For 9 crystals that contain niobium, the mean nearest-neighbour distance and density of states near the Fermi level were calculated with r2SCAN in VASP, and the results are collected in the table.

```
crystal             mean nearest-neighbour distance (Å)  DOS within 0.2 eV of the Fermi level (states/eV per atom)
Nb3Mo (Fm-3m)                                      2.82                                                       1.06
NbCo6Mo (P-6m2)                                    2.46                                                       0.94
NbVSi2 (R-3m)                                      2.47                                                       0.78
HfNb3N4 (I4/mmm)                                   2.21                                                       0.46
NbAlCuRu (Pmmm)                                    2.63                                                       0.44
Ca2NbO4 (I4/mmm)                                   2.06                                                       0.38
Ba2NbSnO6 (P4/mmm)                                 2.22                                                       0.38
KLaNb2O6 (P4/mmm)                                  2.17                                                       0.29
NbN (wurtzite)                                     1.97                                                       0.26
```

Crystals with a higher density of states near the Fermi level tend to have a larger mean nearest-neighbour distance as well. One counterexample is NbCo6Mo, whose density of states near the Fermi level of 0.94 states/eV per atom is higher than that of NbAlCuRu (0.44 states/eV per atom), although its mean nearest-neighbour distance, 2.46 Å, is smaller than the 2.63 Å of NbAlCuRu. Of the crystals in the table, Nb3Mo has the largest mean nearest-neighbour distance at 2.82 Å, and NbN has the smallest, at 1.97 Å.